Shear modulus and elastic constant C33 calculated for crystals of space group R-3m

For this part of the report, 16 crystals of space group R-3m were calculated with MACE-MPA-0 in MACE 0.3.16, and their shear modulus and elastic constant C33 are given in the table.

| crystal | shear modulus (GPa) | C33 (GPa) |
|---|---|---|
| Bi | 6.9 | 31 |
| ZnPbSe2 | 12.9 | 92 |
| EuZnS2 | 15.2 | 104 |
| CoPdPt2Si8 | 22.5 | 224 |
| Y4GaAgHg2 | 24.6 | 108 |
| ZnCoTe2 | 24.6 | 80 |
| Fe3Bi3S8 | 24.9 | 109 |
| Zr2Hf2SnS10 | 29.4 | 31 |
| CoPdIr2Si8 | 31.3 | 248 |
| MgZr4O8 | 42.3 | 149 |
| Ga3InCd2O8 | 48.3 | 262 |
| HfNb3O8 | 75.1 | 327 |
| ZrTiO4 | 84.3 | 283 |
| Sc4VN5 | 150.7 | 436 |
| Hf2Nb2MoC5 | 175.6 | 518 |
| Hf3Nb2C5 | 192.4 | 534 |

- When the crystals were compared, those with a higher elastic constant C33 mostly also had a higher shear modulus.
- CoPdPt2Si8 and Zr2Hf2SnS10 went against this. With 224 GPa, CoPdPt2Si8 had a higher elastic constant C33 than Zr2Hf2SnS10, which had 31 GPa. Even so, the shear modulus of CoPdPt2Si8, 22.5 GPa, was lower than that of Zr2Hf2SnS10, 29.4 GPa.
- A second departure from the tendency appeared for EuZnS2 against ZnCoTe2. The higher elastic constant C33 belonged to EuZnS2 (104 GPa, compared with 80 GPa for ZnCoTe2), but the shear modulus we calculated for EuZnS2 (15.2 GPa) is lower than that for ZnCoTe2 (24.6 GPa).
- The mean elastic constant C33 was 460 GPa for the 3 crystals that contain niobium and 166 GPa for the remaining ones.